## Data on density, longitudinal speed of sound and elastic constant C11 for crystals of four elements

Values of density, longitudinal speed of sound and elastic constant C11 are given for 10 crystals of four elements. All were calculated with PET-OMat-S in UPET 0.3.1.

| crystal | density (g/cm³) | longitudinal speed of sound (km/s) | C11 (GPa) |
|---|---|---|---|
| FeCoNi3Pt3 (P-4m2) | 14.089 | 4.5 | 246 |
| TaWMoC2 (R3m) | 13.254 | 5.8 | 453 |
| Ta4Cr3WN8 (P-6m2) | 12.213 | 6.4 | 512 |
| In2NiAgAu (P3m1) | 10.059 | 3.3 | 108 |
| Ac4CuHgGe2 (R-3m) | 9.137 | 2.8 | 71 |
| Al2Ga2InSb5 (R3m) | 4.854 | 3.9 | 79 |
| KBaTi2O6 (Fm-3m) | 4.765 | 7.5 | 277 |
| Ga2InSbP2 (I-4m2) | 4.725 | 4.6 | 108 |
| Li2CdSiGe2 (R3m) | 4.278 | 4.2 | 76 |
| CsRbAl2Cl6 (F-43m) | 2.748 | 3.4 | 35 |

The elastic constant C11 is highest for Ta4Cr3WN8 (512 GPa) and lowest for CsRbAl2Cl6 (35 GPa). Crystals with a higher elastic constant C11 tend to have a higher longitudinal speed of sound. An exception is In2NiAgAu: its elastic constant C11 is higher than that of Li2CdSiGe2 (108 GPa against 76 GPa), but its longitudinal speed of sound is lower (3.3 km/s against 4.2 km/s).